### Crystals that contain iron compared by net spin moments per atom

We calculate the net spin moments per atom of 20 crystals that contain iron. We use optB88-vdW and run the calculations in VASP. The table below shows the results. The crystal structures come from an earlier relaxation with PBE. No calculation gives the mean atomic mass. We take it from the formula.

<table>
<tr><th>crystal</th><th>structure</th><th>net moment per atom (μB)</th><th>mean atomic mass (u)</th></tr>
<tr><td>Fe2NiAu</td><td>P2/m</td><td>1.491</td><td>91.8</td></tr>
<tr><td>Fe7Co5Pt2</td><td>Cmmm</td><td>2.047</td><td>76.8</td></tr>
<tr><td>Fe4Co3Pt</td><td>P4/mmm</td><td>2.113</td><td>74.4</td></tr>
<tr><td>MnFe4Co2Pt</td><td>P4/mmm</td><td>2.078</td><td>73.9</td></tr>
<tr><td>Mn2Fe4CoPt</td><td>P4/mmm</td><td>2.113</td><td>73.4</td></tr>
<tr><td>HfFe6Ge6</td><td>P6/mmm</td><td>0.797</td><td>73.0</td></tr>
<tr><td>Mn3Fe4Pt</td><td>P4/mmm</td><td>1.785</td><td>72.9</td></tr>
<tr><td>Fe7Co5NiPt</td><td>Amm2</td><td>2.059</td><td>67.1</td></tr>
<tr><td>NbFe6Ge6</td><td>P6/mmm</td><td>0.835</td><td>66.4</td></tr>
<tr><td>ZrFe6Ge6</td><td>P6/mmm</td><td>0.823</td><td>66.3</td></tr>
<tr><td>Cs2MnFeS4</td><td>Imm2</td><td>0.531</td><td>63.1</td></tr>
<tr><td>TiFe6Ge6</td><td>P6/mmm</td><td>0.730</td><td>63.0</td></tr>
<tr><td>FeCo6Ni5</td><td>P3m1</td><td>1.251</td><td>58.6</td></tr>
<tr><td>FeCo3Ni4</td><td>P2/m</td><td>1.215</td><td>58.4</td></tr>
<tr><td>FeNi</td><td>P4mm</td><td>1.557</td><td>57.3</td></tr>
<tr><td>FeNiCl4</td><td>Cmmm</td><td>0.379</td><td>42.7</td></tr>
<tr><td>V2FeAuO7</td><td>C2</td><td>0.454</td><td>42.4</td></tr>
<tr><td>Fe2O3</td><td>I4/mmm</td><td>1.880</td><td>31.9</td></tr>
<tr><td>Fe2O3</td><td>R-3c</td><td>0.400</td><td>31.9</td></tr>
<tr><td>FeNiF4</td><td>Cmmm</td><td>0.385</td><td>31.8</td></tr>
</table>

Go down the group in the series TiFe6Ge6 0.730 μB, ZrFe6Ge6 0.823 μB, HfFe6Ge6 0.797 μB. The net spin moment per atom goes up and down. The table shows a trend. The mean atomic mass is usually higher in crystals whose net spin moment per atom is larger. An exception is Fe2O3 (I4/mmm) against HfFe6Ge6: Fe2O3 (I4/mmm) has the larger net spin moment per atom of the two (1.880 μB against 0.797 μB), yet its mean atomic mass of 31.9 u is lower than that of HfFe6Ge6 (73.0 u). Fe7Co5NiPt and Fe2NiAu give one more counterexample. Here Fe7Co5NiPt has the larger net spin moment per atom: 2.059 μB versus 1.491 μB. But the mean atomic mass of Fe7Co5NiPt is 67.1 u, and that value is lower than the 91.8 u of Fe2NiAu. The 6 crystals that contain platinum have a mean net spin moment per atom of 2.033 μB. The others have a mean of 0.909 μB.